Crystals that contain nickel compared by mean nearest-neighbour distance, density and maximum zone-centre phonon frequency without LO shift

Using SevenNet with SevenNet-l3i5, mean nearest-neighbour distance, density and maximum zone-centre phonon frequency without LO shift were calculated for 15 crystals that contain nickel. The table gives the results. The column for mean atomic mass is taken from the formula of each crystal.

```json
[
  {"crystal": "In4Ni", "structure": "I4/mmm", "mean nearest-neighbour distance (Å)": 2.896, "density (g/cm³)": 7.609, "mean atomic mass (u)": 104, "max. phonon at Γ, no LO shift (cm⁻¹)": 126.66},
  {"crystal": "CoNiAu2Sn4", "structure": "C2/m", "mean nearest-neighbour distance (Å)": 2.641, "density (g/cm³)": 10.163, "mean atomic mass (u)": 123, "max. phonon at Γ, no LO shift (cm⁻¹)": 199.44},
  {"crystal": "MnCoNiPb", "structure": "F-43m", "mean nearest-neighbour distance (Å)": 2.651, "density (g/cm³)": 10.993, "mean atomic mass (u)": 95, "max. phonon at Γ, no LO shift (cm⁻¹)": 201.34},
  {"crystal": "MnNi", "structure": "P4/mmm", "mean nearest-neighbour distance (Å)": 2.527, "density (g/cm³)": 7.599, "mean atomic mass (u)": 57, "max. phonon at Γ, no LO shift (cm⁻¹)": 222.70},
  {"crystal": "NiCu2PdSn4", "structure": "P-3m1", "mean nearest-neighbour distance (Å)": 2.607, "density (g/cm³)": 8.376, "mean atomic mass (u)": 96, "max. phonon at Γ, no LO shift (cm⁻¹)": 228.91},
  {"crystal": "Fe3Co2Ni", "structure": "P-3m1", "mean nearest-neighbour distance (Å)": 2.395, "density (g/cm³)": 8.663, "mean atomic mass (u)": 57, "max. phonon at Γ, no LO shift (cm⁻¹)": 260.62},
  {"crystal": "CoNiRu2", "structure": "Pmmm", "mean nearest-neighbour distance (Å)": 2.571, "density (g/cm³)": 10.806, "mean atomic mass (u)": 80, "max. phonon at Γ, no LO shift (cm⁻¹)": 265.77},
  {"crystal": "Ni5Pd", "structure": "P-6m2", "mean nearest-neighbour distance (Å)": 2.483, "density (g/cm³)": 9.425, "mean atomic mass (u)": 67, "max. phonon at Γ, no LO shift (cm⁻¹)": 306.02},
  {"crystal": "Fe2CoNi", "structure": "P2/m", "mean nearest-neighbour distance (Å)": 2.506, "density (g/cm³)": 8.424, "mean atomic mass (u)": 57, "max. phonon at Γ, no LO shift (cm⁻¹)": 326.32},
  {"crystal": "Al8Co3Ni5", "structure": "Pmmm", "mean nearest-neighbour distance (Å)": 2.479, "density (g/cm³)": 5.956, "mean atomic mass (u)": 43, "max. phonon at Γ, no LO shift (cm⁻¹)": 329.81},
  {"crystal": "LaAl2Ni", "structure": "Cmmm", "mean nearest-neighbour distance (Å)": 2.651, "density (g/cm³)": 5.136, "mean atomic mass (u)": 63, "max. phonon at Γ, no LO shift (cm⁻¹)": 347.14},
  {"crystal": "NiPt7Si4Ge4", "structure": "Pm", "mean nearest-neighbour distance (Å)": 2.443, "density (g/cm³)": 12.016, "mean atomic mass (u)": 114, "max. phonon at Γ, no LO shift (cm⁻¹)": 388.32},
  {"crystal": "FeNiIr2", "structure": "P-6m2", "mean nearest-neighbour distance (Å)": 2.542, "density (g/cm³)": 16.482, "mean atomic mass (u)": 125, "max. phonon at Γ, no LO shift (cm⁻¹)": 400.69},
  {"crystal": "Co2NiPtP2", "structure": "P-62m", "mean nearest-neighbour distance (Å)": 2.264, "density (g/cm³)": 9.933, "mean atomic mass (u)": 72, "max. phonon at Γ, no LO shift (cm⁻¹)": 469.84},
  {"crystal": "La2TiNiO6", "structure": "P4/mmm", "mean nearest-neighbour distance (Å)": 2.085, "density (g/cm³)": 6.546, "mean atomic mass (u)": 48, "max. phonon at Γ, no LO shift (cm⁻¹)": 657.34}
]
```

Broadly, where the mean nearest-neighbour distance is larger, the maximum zone-centre phonon frequency without LO shift is lower. FeNiIr2 and Fe3Co2Ni go against this: FeNiIr2 has the larger mean nearest-neighbour distance (2.542 Å against 2.395 Å), yet its maximum zone-centre phonon frequency without LO shift is higher, 400.69 cm⁻¹ against 260.62 cm⁻¹. Compare LaAl2Ni with MnNi as well. The mean nearest-neighbour distance of LaAl2Ni is larger (2.651 Å vs 2.527 Å), while the maximum zone-centre phonon frequency without LO shift of LaAl2Ni is higher (347.14 cm⁻¹ vs 222.70 cm⁻¹). Of all entries, La2TiNiO6 has the highest maximum zone-centre phonon frequency without LO shift (657.34 cm⁻¹) and In4Ni the lowest (126.66 cm⁻¹).